All gap between filled and empty levels and defect formation energy values for the 16 point defects in crystals that contain silicon below were calculated in SIESTA at the PBEsol level.

```
crystal    crystal structure                                                                      defect  gap between filled and empty levels (eV)  defect formation energy (eV)
Si2GeN4               P2_1/m                           Ge-on-Si antisite (site 1 of 2), cell of 28 atoms                                     3.517                          2.78
Si3SnO8                   C2                           Sn-on-Si antisite (site 1 of 2), cell of 24 atoms                                     3.310                          4.61
Hf2SiSnO8              I-4m2                           Sn-on-Hf antisite (8-fold site), cell of 24 atoms                                     2.372                          6.92
SiC                   P6_3mc                            C-on-Si antisite (site 3 of 3), cell of 48 atoms                                     1.825                          3.00
SiGeSn2O8               Cmm2                                            O interstitial, cell of 49 atoms                                     1.350                          2.50
Si                      C2/m                                  Si vacancy (site 4 of 4), cell of 31 atoms                                     0.165                          2.48
Sc2Si2O7                C2/m                                                Sc vacancy, cell of 32 atoms                                     0.021                         14.75
SiGe                      Cm                                  Si vacancy (site 1 of 6), cell of 35 atoms                                     0.000                          2.94
GeSiC2                   R3m                                            C interstitial, cell of 29 atoms                                     0.000                          6.18
Si3Ge                     Cm                                            H interstitial, cell of 25 atoms                                     0.000                          1.36
ZrSiO4                 F-43m                                                Si vacancy, cell of 23 atoms                                     0.000                         14.72
Mg2SiSnN4                I-4                                         Mg-on-Si antisite, cell of 40 atoms                                     0.000                          5.92
ZnSiN2                   R3m                  Si-on-N antisite (next to 3 Si and 1 Zn), cell of 28 atoms                                     0.000                          4.78
ZnSiAs2           I2_12_12_1  Zn-on-Si antisite, −1% biaxial strain in the (100) plane, cell of 32 atoms                                     0.000                          1.31
Si3Ge3Sn2               P3m1                                  Si vacancy (site 1 of 3), cell of 31 atoms                                     0.000                          1.92
SiGe5                   Imm2    Ge interstitial, +1% biaxial strain in the (001) plane, cell of 31 atoms                                     0.000                          3.49
```

The defect formation energy is highest for the Sc vacancy in Sc2Si2O7, at 14.75 eV, and lowest for the Zn-on-Si antisite in ZnSiAs2, at 1.31 eV. No consistent pattern links the defect formation energy to the gap between filled and empty levels among the crystals listed. Taken separately, the 5 crystals that contain oxygen average 8.70 eV in defect formation energy, and the rest average 3.29 eV.